For 14 crystals that contain zirconium, the table gives the densities. These are calculated values, obtained with SevenNet-l3i5 in SevenNet. Unlike the other columns, the mean atomic mass comes from the formula alone and needs no calculation.

```
crystal         structure  density (g/cm³)  mean atomic mass (u)
Mg4Zr2SiGeN8           P1              3.9                    31
Ca2ZrTiO6           Fm-3m              4.0                    32
ZrSi3O8              Cmmm              4.3                    25
CaZr2SnSe6         P4/mmm              4.7                    82
ZrSiO4             P2_1/c              4.9                    31
Sr3Zr2NbO9          P-3m1              5.2                    45
ZrTi2               P-6m2              5.3                    62
ZrTiC2             P4/mmm              5.7                    41
ZrHfGe2O6            Amm2              5.8                    51
Zr3Ti3In2C2         P-4m2              6.4                    67
Zr2HfGeO8              P1              6.7                    47
Sc3ZrHf4Si4Ge4         Cm              7.6                    84
BaZrHfPbO6           Pmmm              7.9                    71
ZrMnIrSi            F-43m             10.4                    92
```

Crystals with a higher mean atomic mass tend to have a higher density as well, though the trend has exceptions. A case that breaks the pattern is CaZr2SnSe6. Its mean atomic mass of 82 u is higher than the 47 u of Zr2HfGeO8, and yet its density, at 4.7 g/cm³, is lower than the 6.7 g/cm³ of Zr2HfGeO8. Why is CaZr2SnSe6 less dense than Zr2HfGeO8 despite its heavier atoms? Its atoms occupy more space, 28.96 Å³ compared with 11.62 Å³, and density is just mean atomic mass over volume per atom.